## Outward shift of the neighbours and maximum shift of a host atom of point defects in crystals that contain selenium

Using PET-MAD-S 1.6 as implemented in UPET, the outward shift of the neighbours and maximum shift of a host atom of 11 point defects in crystals that contain selenium were calculated. The results are shown below.

| crystal | crystal structure | defect | mean outward shift of neighbours (Å) | max. shift of a host atom (Å) |
|---|---|---|---|---|
| Bi3SbTe3Se3 | – | Se vacancy (next to 3 Bi), sheet, cell of 19 atoms | -0.11 | 0.5 |
| PdSe2 | Pa-3 | Pd vacancy, cell of 23 atoms | 0.07 | 0.1 |
| GaTlSeS | – | Tl-on-Ga antisite, sheet, cell of 36 atoms | 0.48 | 1.4 |
| CuSe2 | Pa-3 | Se vacancy, cell of 23 atoms | 0.10 | 0.2 |
| Cd3TeSeS | P3m1 | S vacancy (site 2 of 2), cell of 35 atoms | 0.05 | 0.8 |
| W2MoSeS5 | – | S vacancy (site 3 of 5), sheet, cell of 26 atoms | 0.04 | 0.1 |
| Zn3Hg2SeS4 | R3m | Se-on-S antisite (next to 1 Hg and 3 Zn), cell of 30 atoms | 0.08 | 0.1 |
| Cd4TeSe2S | P3m1 | Cd vacancy (next to 3 Se and 1 Te), cell of 31 atoms | -0.22 | 0.3 |
| Ti3Se4 | P6_3/m | Se vacancy (6-fold site), cell of 27 atoms | 0.02 | 0.1 |
| MgAl2Se2S2 | I4_1md | Al vacancy, cell of 27 atoms | 0.08 | 0.2 |
| Pt3Se5S | – | Pt vacancy (next to 2 S and 4 Se), sheet, cell of 26 atoms | -0.32 | 2.3 |

The outward shift of the neighbours does not follow the maximum shift of a host atom in any clear way here.